Calculated elastic constant C44, Young's modulus and transverse speed of sound for crystals of two elements

Calculations with MACE-MPA-0 in MACE were carried out for 10 crystals of two elements. The table lists the resulting elastic constant C44, Young's modulus and transverse speed of sound. The mean atomic mass listed was obtained from the formula of each crystal.

| crystal | structure | C44 (GPa) | Young's modulus (GPa) | mean atomic mass (u) | transverse speed of sound (km/s) |
|---|---|---|---|---|---|
| Ru3W | Cu3Au type | 213.0 | 456 | 121.8 | 3.61 |
| NbC | rock salt | 140.6 | 450 | 52.5 | 4.81 |
| MoC | WC type | 111.2 | 387 | 54.0 | 4.10 |
| VRu3 | Cu3Au type | 148.4 | 295 | 88.5 | 3.25 |
| Co3Au | Cu3Au type | 112.5 | 217 | 93.4 | 2.62 |
| GaRu2 | P6_3/mmc | 24.5 | 116 | 90.6 | 1.95 |
| FeSn2 | P4/mmm | 14.8 | 67 | 97.8 | 1.81 |
| SnS2 | Fd-3m | 33.9 | 65 | 60.9 | 2.49 |
| LaHg | CsCl type | 20.1 | 40 | 169.8 | 1.26 |
| LiGa3 | Cu3Au type | 14.4 | 40 | 54.0 | 1.68 |

The transverse speed of sound ranged from 1.26 km/s for LaHg to 4.81 km/s for NbC. In most cases, the crystals with the higher Young's modulus also showed the higher transverse speed of sound. The trend did not hold for Ru3W compared with NbC. Although Ru3W had the higher Young's modulus (456 GPa versus 450 GPa), its transverse speed of sound (3.61 km/s) was lower than that of NbC (4.81 km/s).